# Table of density of states near the Fermi level, maximum shift of a host atom, defect formation energy and outward shift of the neighbours for zirconium vacancies

The following table holds calculated density of states near the Fermi level, maximum shift of a host atom, defect formation energy and outward shift of the neighbours for 10 zirconium vacancies. The calculations used PBE and were run in VASP.

| crystal | crystal structure | defect | DOS within 0.4 eV of the Fermi level (states/eV per atom) | max. shift of a host atom (Å) | defect formation energy (eV) | mean outward shift of neighbours (Å) |
|---|---|---|---|---|---|---|
| Zr2Ga | I4/mcm | Zr vacancy, cell of 23 atoms | 1.073 | 0.906 | 3.3 | −0.044 |
| ZrNi2 | cubic Laves | Zr vacancy, cell of 23 atoms | 0.922 | 0.549 | −0.8 | −0.070 |
| ZrAs2 | Pnma | Zr vacancy, cell of 23 atoms | 0.334 | 0.192 | 4.0 | −0.014 |
| Zr4AlGaC2 | P-6m2 | Zr vacancy (site 2 of 2), cell of 31 atoms | 0.515 | 0.189 | 5.5 | 0.140 |
| ZrTiAl2Sb2 | F222 | Zr vacancy, cell of 35 atoms | 0.545 | 0.148 | 2.8 | −0.057 |
| ZrHfCN | R3m | Zr vacancy, cell of 27 atoms | 0.170 | 0.129 | 5.1 | 0.110 |
| Zr2AlN | P6_3/mmc | Zr vacancy, cell of 31 atoms | 0.393 | 0.121 | 3.5 | 0.107 |
| ZrTa2C3 | Immm | Zr vacancy, cell of 29 atoms | 0.254 | 0.117 | 5.3 | 0.023 |
| Zr4HfN5 | R-3m | Zr vacancy (site 1 of 2), cell of 29 atoms | 0.277 | 0.099 | 3.0 | 0.089 |
| ZrAlB4 | Pmmm | Zr vacancy, cell of 23 atoms | 0.178 | 0.058 | 3.4 | −0.025 |

The density of states near the Fermi level ranges from 0.170 states/eV per atom for the Zr vacancy in ZrHfCN to 1.073 states/eV per atom for the Zr vacancy in Zr2Ga. A higher density of states near the Fermi level is, for the most part, accompanied by a larger maximum shift of a host atom.

The Zr vacancy in Zr4HfN5 and the Zr vacancy in ZrHfCN depart from this pattern. The density of states near the Fermi level is higher for the Zr vacancy in Zr4HfN5 (0.277 states/eV per atom) than for the Zr vacancy in ZrHfCN (0.170 states/eV per atom), yet the maximum shift of a host atom of the Zr vacancy in Zr4HfN5, at 0.099 Å, is smaller than the 0.129 Å found for the Zr vacancy in ZrHfCN. The Zr vacancy in ZrTiAl2Sb2 and the Zr vacancy in ZrAs2 form a second exception: the Zr vacancy in ZrTiAl2Sb2 has the higher density of states near the Fermi level (0.545 states/eV per atom against 0.334 states/eV per atom), yet its maximum shift of a host atom is smaller (0.148 Å against 0.192 Å).